Using MACE 0.3.16, the Young's modulus and formation energy of 11 crystals of space group Imm2 that contain phosphorus were calculated with MACE-MPA-0. The results are tabulated below.

| crystal | Young's modulus (GPa) | formation energy (eV/atom) |
|---|---|---|
| AlGaTlP3 | 86.8 | -0.27 |
| GaIn4AsP4 | 74.2 | -0.26 |
| Ta3As2P | 308.9 | -0.62 |
| Ga3SbP2 | 95.2 | -0.32 |
| TaNbAsP | 284.8 | -0.74 |
| HfVP2 | 225.0 | -0.92 |
| Al4GaIn2P7 | 105.2 | -0.47 |
| In3BiAsP | 43.1 | -0.12 |
| Nb2AsP | 256.2 | -0.81 |
| Al5P3N2 | 126.8 | -0.77 |
| Al3In2As3P2 | 85.8 | -0.41 |

At the top of the range in formation energy stands In3BiAsP with -0.12 eV/atom. At the bottom stands HfVP2 with -0.92 eV/atom. In general, the Young's modulus is lower where the formation energy is higher. Not all crystals follow this pattern. For Ta3As2P, the formation energy is -0.62 eV/atom and thus higher than the -0.92 eV/atom of HfVP2, while the Young's modulus of Ta3As2P (308.9 GPa) is higher than that of HfVP2 (225.0 GPa). The mean formation energy is -0.32 eV/atom for the 4 crystals that contain indium and -0.64 eV/atom for all others.